# Calculated density, minimum optical phonon frequency, Poisson's ratio and formation energy of crystals that contain selenium

This table holds calculated density, minimum optical phonon frequency, Poisson's ratio and formation energy for 9 crystals that contain selenium. The method was r2SCAN+rVV10, run in VASP 6.6.1.

```
crystal,structure,density (g/cm³),min. optical phonon at Γ (cm⁻¹),Poisson's ratio,formation energy (eV/atom)
ZrHfSeS3,P3m1,5.300,24.71,0.2207,-1.7977
HfSeS,P3m1,6.753,115.65,0.2171,-1.7196
Sc2Te2Se,R-3m,5.102,53.74,0.2269,-1.5554
MoSe2,P6_3/mmc,6.788,24.98,0.2186,-0.7514
SnSe,Pnma,6.044,33.01,0.2348,-0.4803
SnSe2,CdI2 type,5.821,123.34,0.2470,-0.4390
PtTeSe,P3m1,9.793,132.17,0.2527,-0.4285
WSnSe2S2,P3m1,6.622,24.10,0.2374,-0.4037
GeSeS,P3m1,4.750,150.59,0.2509,-0.2382
```

PtTeSe has the highest Poisson's ratio in the table, at 0.2527. HfSeS has the lowest, at 0.2171. Where the Poisson's ratio is higher, the formation energy is mostly higher too. Check ZrHfSeS3 and HfSeS for yourself. ZrHfSeS3 has the higher Poisson's ratio (0.2207, against 0.2171 for HfSeS), yet its formation energy (-1.7977 eV/atom) is lower than that of HfSeS (-1.7196 eV/atom).